### Table: Fermi velocity and density of states near the Fermi level, crystals of the CdI2 type

Calculated Fermi velocity and density of states near the Fermi level for 11 crystals of the CdI2 type (r2SCAN, the unnamed code). Mean atomic masses were taken from the formulae and are not outputs of the runs.

```
crystal,mean atomic mass (u),mean Fermi velocity (×10⁵ m/s),DOS within 0.2 eV of the Fermi level (states/eV per atom)
TiW2,138.52,3.8,1.0
AsTe2,110.04,9.9,0.6
Nb2B,65.54,4.0,0.6
Cu2Pt,107.39,8.8,0.3
Co2W,100.57,3.4,0.8
CuSn2,100.32,11.5,0.4
Al2Co,37.63,5.4,0.5
Hf2N,123.66,3.4,0.7
Al2Pt,83.01,7.6,0.3
VTe2,102.05,2.2,0.6
PtTe2,150.09,5.1,0.4
```

Range of Fermi velocity: from 2.2 ×10⁵ m/s for VTe2 up to 11.5 ×10⁵ m/s for CuSn2. The density of states near the Fermi level broadly runs against the Fermi velocity: a higher Fermi velocity usually comes with a lower density of states near the Fermi level. AsTe2 goes against this: its Fermi velocity is higher than that of PtTe2 (9.9 ×10⁵ m/s against 5.1 ×10⁵ m/s), yet its density of states near the Fermi level of 0.6 states/eV per atom is higher than the 0.4 states/eV per atom of PtTe2.